**Computed distance to the site's neighbours and change in volume per atom across point defects in crystals that contain mercury**

In this experiment the distance to the site's neighbours and change in volume per atom of 13 point defects in crystals that contain mercury were computed with PBEsol, and SIESTA 5.4.2 was used for all runs. The table collects the results.

| crystal | crystal structure | defect | mean distance to neighbours (Å) | change in volume (%) |
|---|---|---|---|---|
| CdHgSeS | R3m | 14.3% Cu | 2.3506 | -2.973 |
| Cd3HgS4 | Amm2 | Ga-doped, cell of 32 atoms | 2.3559 | -0.320 |
| ZnHgS2 | Cm | 16.7% Al | 2.3033 | -0.887 |
| MgHgF4 | Cmmm | O-doped, −0.8% biaxial strain in the (100) plane, cell of 24 atoms | 2.0913 | 0.475 |
| Zn3HgTe2S2 | P3m1 | 12.5% Cl | 2.7042 | 2.362 |
| CdHg6Te5Se2 | R3m | 20% Sb | 2.7862 | -0.665 |
| GaCuHg2S4 | I-4 | 10% Ag | 2.5033 | -0.694 |
| Hg4Te3Se | P-43m | 16.7% Sb | 2.7361 | -0.567 |
| Li4HgP2 | R-3m | Zn-doped, cell of 28 atoms | 2.5500 | -2.503 |
| ZnHg3Te4 | P-4m2 | 16.7% Cu | 2.5690 | -4.275 |
| ZnHgSeS | R3m | 14.3% Au, +3% biaxial strain in the (0001) plane | 2.5670 | -0.485 |
| MgHg4Te5 | I-4m2 | 20% Sb | 2.8045 | -1.166 |
| HgTe | zinc blende | Sc-doped, cell of 32 atoms | 2.8025 | 0.592 |

No crystal here exceeds Zn3HgTe2S2 with 12.5% Cl in change in volume per atom, which reaches 2.362 %, and none falls below ZnHg3Te4 with 16.7% Cu, which comes to -4.275 %. For this set of crystals, knowing the distance to the site's neighbours says little about the change in volume per atom. ZnHg3Te4 with 16.7% Cu and ZnHgSeS with 14.3% Au have nearly the same distance to the site's neighbours, 2.5690 Å and 2.5670 Å, but clearly different change in volume per atom: -4.275 % against -0.485 %.